Crystals of space group P4/mmm that contain cobalt: calculated mean nearest-neighbour distance and density

Calculations with HSE06 in the unnamed plane-wave code supply the mean nearest-neighbour distance and density of the 8 crystals of space group P4/mmm that contain cobalt gathered in the following table. Mean atomic masses are taken from the formula rather than from the calculations.

```
crystal	mean nearest-neighbour distance (Å)	mean atomic mass (u)	density (g/cm³)
HfVCo2	2.66	87	10.0
NbCo2Rh	2.60	78	10.4
AlGa4Co5	2.45	60	8.8
Ti3Co2Cu	2.57	54	6.8
Al2CoRu	2.51	53	7.3
Al4GaCo5	2.44	47	7.0
Al4CoNi3	2.48	43	6.0
Al4CoNi	2.42	38	4.2
```

At the top of the range in mean nearest-neighbour distance stands HfVCo2 with 2.66 Å, while Al4CoNi, with 2.42 Å, sits at the bottom. Crystals with a higher mean atomic mass mostly have a larger mean nearest-neighbour distance as well. One exception is AlGa4Co5: its mean atomic mass is higher than that of Al2CoRu (60 u against 53 u), yet its mean nearest-neighbour distance, 2.45 Å, is smaller than that of Al2CoRu, 2.51 Å.